**Crystals of space group Pm-3m that contain bromine: formation energy, lattice parameter a, elastic constant C12 and Young's modulus from calculation**

For each of 7 crystals of space group Pm-3m that contain bromine, the following table gives the formation energy, lattice parameter a, elastic constant C12 and Young's modulus as calculated with PET-OMat-S in UPET 0.3.1.

```
crystal	formation energy (eV/atom)	a (Å)	C12 (GPa)	Young's modulus (GPa)
GaBi3Br3	-0.224	6.158	19	17.98
GaIn3Br3	-0.554	5.995	9	44.61
La3ScBr3	-1.018	6.224	17	46.16
La3MnBr3	-1.143	6.067	17	51.99
La3CoBr3	-1.249	6.026	20	60.47
Ca3AsBr3	-1.871	5.964	12	57.37
Sr3AsBr3	-1.928	6.294	7	47.27
```

There is a general tendency for the Young's modulus to be lower where the formation energy is higher. This does not hold for La3CoBr3 compared with Sr3AsBr3. With a higher formation energy, −1.249 eV/atom versus −1.928 eV/atom, La3CoBr3 nonetheless has a higher Young's modulus, 60.47 GPa versus 47.27 GPa. Of all entries, GaBi3Br3 has the lowest Young's modulus at 17.98 GPa, whereas La3CoBr3 reaches 60.47 GPa, the highest Young's modulus listed.